For 6 crystals that contain magnesium, the minimum direct gap, formation energy and volume per atom given below were calculated with revPBE+D3 using SIESTA.

| crystal | minimum direct gap (eV) | formation energy (eV/atom) | volume per atom (Å³) |
|---|---|---|---|
| Mg6ZnCdO8 (Cmmm) | 2.006 | -2.333 | 10.2 |
| Mg6ZnCdS8 (Cmmm) | 1.220 | -1.416 | 18.1 |
| Mg6Te2SeS3 (P31m) | 2.286 | -1.283 | 26.3 |
| Mg3Cd4HgSe8 (Pm) | 1.210 | -0.808 | 27.3 |
| MgCd2Te2Se (P3m1) | 0.732 | -0.592 | 32.0 |
| MgZn2Te2Se (P3m1) | 0.826 | -0.559 | 28.5 |

The minimum direct gap ranges from 0.732 eV for MgCd2Te2Se to 2.286 eV for Mg6Te2SeS3. The minimum direct gap and the volume per atom tend to move in opposite directions: a larger minimum direct gap usually means a smaller volume per atom. For Mg6Te2SeS3 and Mg6ZnCdO8, the minimum direct gap is 2.286 eV and 2.006 eV, and the volume per atom is 26.3 Å³ and 10.2 Å³. Here the crystal with the larger minimum direct gap has the larger volume per atom, against the tendency. The minimum direct gap is 1.220 eV for Mg6ZnCdS8 and 1.210 eV for Mg3Cd4HgSe8, nearly the same. The volume per atom, however, is 18.1 Å³ for Mg6ZnCdS8 and 27.3 Å³ for Mg3Cd4HgSe8.